Crystals of three elements, calculated density and volume per atom

This section collects density and volume per atom for 10 crystals of three elements. All values are my own RPBE results from VASP.

| crystal | structure | density (g/cm³) | volume per atom (Å³) |
|---|---|---|---|
| Ge2SnO6 | C222 | 3.472 | 19.13 |
| Sc2SeO2 | I4/mmm | 4.292 | 15.54 |
| CdCuS2 | P-4m2 | 4.421 | 22.54 |
| KNbO3 | cubic perovskite | 4.476 | 13.35 |
| Sr2ZrO4 | I4/mmm | 4.828 | 16.24 |
| Ti2GeC | P6_3/mmc | 5.445 | 13.75 |
| SrHfO3 | P4/mbm | 7.297 | 14.30 |
| Cr2GaCo | Heusler | 7.338 | 13.16 |
| TaNbC2 | P-6 | 9.839 | 12.57 |
| HfWO4 | P4/mmm | 11.110 | 10.62 |

I find the largest value of volume per atom for CdCuS2, 22.54 Å³, and the smallest for HfWO4, 10.62 Å³. Where the density is higher, the volume per atom tends to be smaller.

The tendency does not hold for SrHfO3 and KNbO3. Although SrHfO3 has the higher density, 7.297 g/cm³ compared with 4.476 g/cm³, its volume per atom of 14.30 Å³ is larger than the 13.35 Å³ of KNbO3. The mean atomic mass of SrHfO3 is 62.8 u, compared with 36.0 u for KNbO3. Since density is mass per volume, this heavier average more than makes up for the larger volume per atom of SrHfO3, and SrHfO3 ends up the denser of the two. Volumes from RPBE are usually slightly larger than measured ones, which makes the densities slightly too low.